### Table of density and volume per atom for crystals that contain hafnium

Calculated with PBE in Quantum ESPRESSO 7.5: density and volume per atom for 14 crystals that contain hafnium. The mean atomic mass column comes from the formula, not from the calculations.

```
crystal     structure  mean atomic mass (u)  density (g/cm³)  volume per atom (Å³)
HfTa           P4/mmm                   180            14.66                20.355
Hf2N           rutile                   124            13.20                15.555
HfCoNi          P-4m2                    99            12.00                13.658
HfWN2            Imm2                    98            14.67                11.049
Hf2Ta3C5       I4/mmm                    96            13.62                11.707
Hf5N5O2          C2/m                    83            11.71                11.752
HfTaNbC3         I4mm                    81            11.61                11.643
Hf4Co4Si7      I4/mmm                    76             9.13                13.903
ZrHfCu2Si4       P4mm                    64             6.84                15.447
HfWO5              Pm                    63             7.51                13.966
HfGe2N4           R3m                    54             7.78                11.583
CaHfO2F2          R3m                    48             6.36                12.555
HfTi2VO8         P422                    38             6.25                10.038
HfSi2GeO8       I-4m2                    36             5.77                10.447
```

Density spans from 5.77 g/cm³ for HfSi2GeO8 to 14.67 g/cm³ for HfWN2. A higher density generally goes with a higher mean atomic mass here, though not in every case. HfWN2 and Hf2N go against this: HfWN2 has the higher density (14.67 g/cm³ against 13.20 g/cm³) but the lower mean atomic mass (98 u against 124 u). Hf2N is less dense than HfWN2 despite its heavier atoms. They take up more room: 15.555 Å³ per atom against 11.049 Å³. A further exception is Hf2Ta3C5 versus HfCoNi. Despite the higher density of Hf2Ta3C5, 13.62 g/cm³ against 12.00 g/cm³, its mean atomic mass is lower, 96 u against 99 u. Although its atoms are heavier, HfCoNi is less dense than Hf2Ta3C5. The reason is its larger volume per atom, 13.658 Å³ against 11.707 Å³. Density is almost the same for HfTa and HfWN2, 14.66 g/cm³ and 14.67 g/cm³, while mean atomic mass differs clearly: 180 u against 98 u.